### Crystals of the Cu3Au type, calculated degree of spin polarisation near the Fermi level, Fermi velocity and maximum atomic spin moment

Below are the calculated degree of spin polarisation near the Fermi level, Fermi velocity and maximum atomic spin moment of 7 crystals of the Cu3Au type. All values were obtained with r2SCAN in GPAW. Structural relaxation preceded these calculations and was carried out with PBEsol.

```
crystal  degree of spin polarisation (%)  mean Fermi velocity (×10⁵ m/s)  max. spin moment of an atom (μB)
Fe3Sb                                 34                            4.92                               2.7
Fe3Ge                                  7                            4.70                               2.6
Ni3Pt                                 75                            3.06                               0.9
CoPt3                                 17                            4.24                               2.2
VPt3                                  61                            3.17                               1.6
AlFe3                                 47                            3.64                               2.5
Fe3Si                                  2                            3.91                               2.5
```

The Fermi velocity ranges from 3.06 ×10⁵ m/s for Ni3Pt to 4.92 ×10⁵ m/s for Fe3Sb. As a rule, though with exceptions, the crystals with a larger maximum atomic spin moment also have a higher Fermi velocity.

The tendency does not hold for AlFe3 and CoPt3. Although AlFe3 has the larger maximum atomic spin moment, 2.5 μB compared with 2.2 μB, its Fermi velocity of 3.64 ×10⁵ m/s is lower than the 4.24 ×10⁵ m/s of CoPt3. The mean Fermi velocity is 4.29 ×10⁵ m/s among the 4 crystals that contain iron and 3.49 ×10⁵ m/s among the others.